In this section we compare 10 crystals that contain gallium. With PBEsol in Quantum ESPRESSO 7.5, we calculate their formation energy and band gap, which the table lists. The mean atomic mass does not come from the calculations. It follows directly from the chemical formula.

| crystal | mean atomic mass (u) | formation energy (eV/atom) | band gap (eV) |
|---|---|---|---|
| Ga7Sb2P5 (R3m) | 63.3 | −0.257 | 0.00 |
| Ga4As2PN (Ama2) | 59.2 | −0.300 | 0.36 |
| GaBSb2 (R3m) | 81.0 | 0.295 | 0.00 |
| Al2Ga5Sb3As4 (R3m) | 76.3 | −0.213 | 0.00 |
| Sc2Ga3BiN6 (P3m1) | 49.3 | −0.589 | 0.59 |
| Ga2AsN (Pm) | 57.1 | −0.152 | 0.00 |
| Ga7As6P (R3m) | 69.2 | −0.321 | 0.55 |
| Ga2In3As3P2 (R3m) | 77.1 | −0.237 | 0.00 |
| Ga2In3As5 (C2) | 85.9 | −0.237 | 0.00 |
| Ga5Sb3AsP (R3m) | 82.0 | −0.163 | 0.00 |

GaBSb2 has the highest formation energy in the table (0.295 eV/atom), and Sc2Ga3BiN6 has the lowest formation energy (−0.589 eV/atom). The band gap and the formation energy mostly move in opposite directions: a larger band gap usually comes with a lower formation energy. The mean formation energy is −0.085 eV/atom for the 4 crystals that contain antimony, compared with −0.306 eV/atom for the rest of the table.